A table of crystals of space group P-3m1 with their formation energy, elastic constant C11 and maximum zone-centre phonon frequency without LO shift

The table lists 12 crystals of space group P-3m1 with their formation energy, elastic constant C11 and maximum zone-centre phonon frequency without LO shift. All values were calculated with MACE-MPA-0 in MACE 0.3.16.

| crystal | formation energy (eV/atom) | C11 (GPa) | max. phonon at Γ, no LO shift (cm⁻¹) |
|---|---|---|---|
| CoCuPd | 0.1080 | 275.9 | 234.7 |
| FeCoPd | 0.0889 | 283.0 | 226.6 |
| GaIn2Sb3 | 0.0159 | 70.9 | 102.3 |
| CrMo3C2N2 | -0.1484 | 598.4 | 610.7 |
| CrPtSe2 | -0.1578 | 91.3 | 175.5 |
| VWC2 | -0.1668 | 694.8 | 632.6 |
| CrPtSb2 | -0.2068 | 126.0 | 179.4 |
| VMnAs2 | -0.3330 | 76.5 | 236.7 |
| TiNb2Ru3 | -0.3637 | 239.7 | 201.1 |
| LaCeCu2Sn2 | -0.5406 | 138.7 | 170.8 |
| HfMoN2 | -0.8071 | 364.2 | 470.6 |
| Ba3Nb2SnO9 | -2.7078 | 166.4 | 724.2 |

VWC2 has the highest elastic constant C11 in the table, at 694.8 GPa. GaIn2Sb3 has the lowest elastic constant C11, at 70.9 GPa. On the whole, a crystal with a higher elastic constant C11 also has a higher maximum zone-centre phonon frequency without LO shift. This is a tendency, not a law. FeCoPd and Ba3Nb2SnO9 break the pattern. With 283.0 GPa against 166.4 GPa, FeCoPd has the higher elastic constant C11. Its maximum zone-centre phonon frequency without LO shift of 226.6 cm⁻¹ is lower than the 724.2 cm⁻¹ of Ba3Nb2SnO9. The same happens with TiNb2Ru3 and VMnAs2. Of the two, TiNb2Ru3 has the higher elastic constant C11: 239.7 GPa as against 76.5 GPa. But the maximum zone-centre phonon frequency without LO shift of TiNb2Ru3 is lower than that of VMnAs2, at 201.1 cm⁻¹ as against 236.7 cm⁻¹.